The following data cover 11 crystals of space group I4mm. For each, the table gives the bulk modulus, transverse speed of sound and Poisson's ratio, calculated with PET-MAD-S 1.6 in UPET.

\begin{tabular}{lrrr}
\hline
crystal & bulk modulus (GPa) & transverse speed of sound (km/s) & Poisson's ratio \\
\hline
Zr3HfIn4N8 & 196 & 3.77 & 0.24 \\
TaNbWC3 & 277 & 3.20 & 0.30 \\
Ti3W2MoSi3 & 160 & 2.85 & 0.31 \\
AlGaInSb3 & 53 & 2.10 & 0.29 \\
AlGaInN3 & 192 & 4.00 & 0.27 \\
AlGaInAs3 & 71 & 2.60 & 0.27 \\
Cs2PtClF5 & 15 & 1.26 & 0.28 \\
Ti2Al2RhIrRu2 & 190 & 3.38 & 0.26 \\
SnP & 65 & 2.60 & 0.26 \\
Na4Ag4Te2SeS & 36 & 1.70 & 0.31 \\
AlGaInP3 & 81 & 3.24 & 0.26 \\
\hline
\end{tabular}

The transverse speed of sound ranges from 1.26 km/s for Cs2PtClF5 to 4.00 km/s for AlGaInN3. As a rule, crystals with a higher transverse speed of sound also have a higher bulk modulus, though the tendency is not strict. One exception is AlGaInN3. Its transverse speed of sound is higher than that of TaNbWC3 (4.00 km/s against 3.20 km/s), yet its bulk modulus is lower (192 GPa against 277 GPa). Although the transverse speed of sound of TaNbWC3 (3.20 km/s) is close to that of AlGaInP3 (3.24 km/s), their bulk moduli are well apart, at 277 GPa and 81 GPa.